Table of defect formation energy and maximum atomic spin moment for point defects in crystals that contain aluminium

None of the values in this table are measured. The defect formation energy and maximum atomic spin moment of these 11 point defects in crystals that contain aluminium come from r2SCAN calculations carried out in VASP.

<table>
<tr><th>crystal</th><th>crystal structure</th><th>defect</th><th>defect formation energy (eV)</th><th>max. spin moment of an atom (μB)</th></tr>
<tr><td>Sc2AlGaO6</td><td>Cm</td><td>Sc vacancy (6-fold site), cell of 29 atoms</td><td>12.0</td><td>0.7</td></tr>
<tr><td>AlGaIn2O6</td><td>P-6m2</td><td>In vacancy, cell of 29 atoms</td><td>9.8</td><td>0.4</td></tr>
<tr><td>ScAl2GaN4</td><td>Pm</td><td>Al vacancy (site 2 of 2), cell of 31 atoms</td><td>9.0</td><td>0.6</td></tr>
<tr><td>Sc2AlInO6</td><td>R3</td><td>In vacancy, cell of 39 atoms</td><td>8.1</td><td>0.6</td></tr>
<tr><td>Al3BN4</td><td>Cmc2_1</td><td>Cu interstitial, cell of 33 atoms</td><td>6.7</td><td>0.1</td></tr>
<tr><td>Al5InN6</td><td>R3</td><td>N vacancy (site 4 of 4), cell of 23 atoms</td><td>6.6</td><td>0.1</td></tr>
<tr><td>ScAl5N6</td><td>R3</td><td>N vacancy (site 1 of 4), cell of 23 atoms</td><td>6.5</td><td>0.1</td></tr>
<tr><td>AlInS3</td><td>P6_3/mmc</td><td>In vacancy, cell of 29 atoms</td><td>5.5</td><td>0.3</td></tr>
<tr><td>Al2AsP</td><td>R3m</td><td>P vacancy, cell of 27 atoms</td><td>4.9</td><td>0.1</td></tr>
<tr><td>Al3SbP2</td><td>Cc</td><td>P vacancy (site 2 of 2), cell of 35 atoms</td><td>4.4</td><td>0.1</td></tr>
<tr><td>Al4BAs5</td><td>R3m</td><td>As vacancy (site 2 of 5), cell of 29 atoms</td><td>3.2</td><td>0.3</td></tr>
</table>

In most cases, going to a crystal with a larger maximum atomic spin moment also brings a higher defect formation energy. The As vacancy in Al4BAs5 and the Cu interstitial in Al3BN4 run against this: the As vacancy in Al4BAs5 has the larger maximum atomic spin moment (0.3 μB against 0.1 μB), yet its defect formation energy is lower (3.2 eV against 6.7 eV). The defect formation energy runs from 3.2 eV for the As vacancy in Al4BAs5 up to 12.0 eV for the Sc vacancy in Sc2AlGaO6. Among the crystals that contain gallium, of which there are 3, the defect formation energy averages 10.3 eV. The rest of the table averages 5.7 eV. The defect energies assume neutral defects and atoms exchanged with the pure elements.